The volume per atom and density of 10 crystals of space group P4/mmm were obtained from PBE calculations performed with VASP and are collected in the table. Unlike the other quantities, the mean atomic mass follows from the composition alone and was not obtained from the calculations.

```
crystal,volume per atom (Å³),density (g/cm³),mean atomic mass (u)
RbY2S2,43.83,2.48,65
LaZr,28.59,6.68,115
Ru4Sn,20.33,8.54,105
CaAl4O,19.93,2.28,27
Sc2Al3As3,19.27,4.26,49
Zn,18.26,5.95,65
AsO,15.35,4.92,45
Be3Al5,13.56,2.48,20
NbRu2N3,12.89,7.24,56
GeB2C3,8.85,4.07,22
```

The mean atomic mass and the volume per atom are found to rise together in most cases. Not every pair fits. For NbRu2N3 the mean atomic mass is 56 u and the volume per atom is 12.89 Å³. For CaAl4O they are 27 u and 19.93 Å³. The volume per atom of NbRu2N3 is smaller, although its mean atomic mass is higher. The extremes of the volume per atom are given by RbY2S2 with 43.83 Å³ at the upper end and by GeB2C3 with 8.85 Å³ at the lower end. Volumes calculated with PBE are usually slightly larger than measured ones, so the densities come out slightly too low.